Mean nearest-neighbour distance and electron affinity across films that contain nitrogen

The table lists the mean nearest-neighbour distance and electron affinity of 15 films that contain nitrogen, calculated with PBEsol in the unnamed plane-wave code.

```
crystal,crystal structure,film,mean nearest-neighbour distance (Å),electron affinity (eV)
SrN6(010),Fddd,8.6 Å,1.3778,2.16
MgCN2(11-20),P6_3/mmc,6.5 Å,1.4432,2.24
Si2N2O(110),Cmc2_1,4.7 Å,1.6360,3.43
InBSbN(11-20),R3m,3.6 Å,1.7820,3.48
LiGe2N3(110),Cmc2_1,4.8 Å,1.8234,3.29
GaN(10-10),wurtzite,5.5 Å,1.8438,3.89
Al2GaIn3N6(010),Cm,5.0 Å,1.9015,4.49
AlGa4P2N3(11-20),R3m,3.4 Å,1.9579,3.44
ZrZnN2(11-20),P3m1,9.8 Å,1.9626,2.27
Ga3AsN2(110),Cmc2_1,10.3 Å,2.0115,4.25
ScN(110),zinc blende,6.8 Å,2.0243,2.06
NaScZn4N4(100),P2/m,17.3 Å,2.0525,2.94
Mg2TaN3(010),C2/m,13.9 Å,2.0750,4.35
ScAlN2(110),P4/mmm,19.3 Å,2.1034,2.71
Y2GaInN4(11-20),R-3m,5.0 Å,2.1198,3.50
```

The mean nearest-neighbour distance ranges from 1.3778 Å for SrN6(010) to 2.1198 Å for Y2GaInN4(11-20). No clear trend connects electron affinity with mean nearest-neighbour distance in this table. With 2.24 eV and 2.27 eV, MgCN2(11-20) and ZrZnN2(11-20) are close in electron affinity, while their mean nearest-neighbour distance is clearly apart (1.4432 Å and 1.9626 Å).